The density, formation energy and volume per atom given here for 7 crystals that contain hafnium were obtained by calculation, using PBE as implemented in VASP 6.6.1. The column with the mean atomic mass is derived from the formula of each crystal rather than calculated.

| crystal | mean atomic mass (u) | density (g/cm³) | formation energy (eV/atom) | volume per atom (Å³) |
|---|---|---|---|---|
| HfTi2O6 (P-3m1) | 41.14 | 6.877 | −2.9943 | 9.9 |
| Zr2Hf4C3N3 (Pm) | 81.21 | 10.965 | −1.4253 | 12.3 |
| Hf2WMoN4 (P-6m2) | 86.60 | 13.183 | −0.8133 | 10.9 |
| HfNbPb2S6 (Pmm2) | 87.82 | 5.742 | −0.8173 | 25.4 |
| Hf2Ta5C7 (I4/mmm) | 96.13 | 13.817 | −0.7593 | 11.6 |
| Hf4Mo2BN (P-3m1) | 116.33 | 12.035 | −0.3489 | 16.1 |
| BaHfGe (P4/nmm) | 129.48 | 6.256 | −0.4149 | 34.4 |

Crystals with a higher mean atomic mass mostly have a larger volume per atom as well, though not in every case. Compare Hf2WMoN4 with Zr2Hf4C3N3. Although Hf2WMoN4 has the higher mean atomic mass (86.60 u, against 81.21 u for Zr2Hf4C3N3), its volume per atom of 10.9 Å³ is smaller than the 12.3 Å³ of Zr2Hf4C3N3. The volume per atom ranges from 9.9 Å³ for HfTi2O6 to 34.4 Å³ for BaHfGe. The calculations say nothing about whether all of these crystals can be made, and a few of them exist only on paper.